## Calculated effective electron mass, band gap and maximum atomic spin moment for crystals that contain oxygen

Below are the effective electron mass, band gap and maximum atomic spin moment of 6 crystals that contain oxygen. All values were calculated with PBE+U using SIESTA 5.4.2. All calculations start from structures relaxed with PBE.

```
crystal,electron mass (mₑ),band gap (eV),max. spin moment of an atom (μB)
TiVO4 (P2_1/m),1.4,1.526,1.0
Nb2NiSnO8 (C2/m),1.7,2.943,1.7
V2Cu2O7 (C2/m),2.2,1.852,0.7
HfTi2VO8 (Cm),2.5,1.554,1.0
HfMnO3 (R-3),0.4,3.713,4.6
CoGeSnO4 (Pm),1.1,1.312,2.7
```

Crystals with a larger maximum atomic spin moment mostly have a smaller effective electron mass. One exception is Nb2NiSnO8: its maximum atomic spin moment is larger than that of TiVO4 (1.7 μB against 1.0 μB), yet its effective electron mass is larger (1.7 mₑ against 1.4 mₑ). Of all entries, HfTi2VO8 has the largest effective electron mass, at 2.5 mₑ, and HfMnO3 the smallest, at 0.4 mₑ.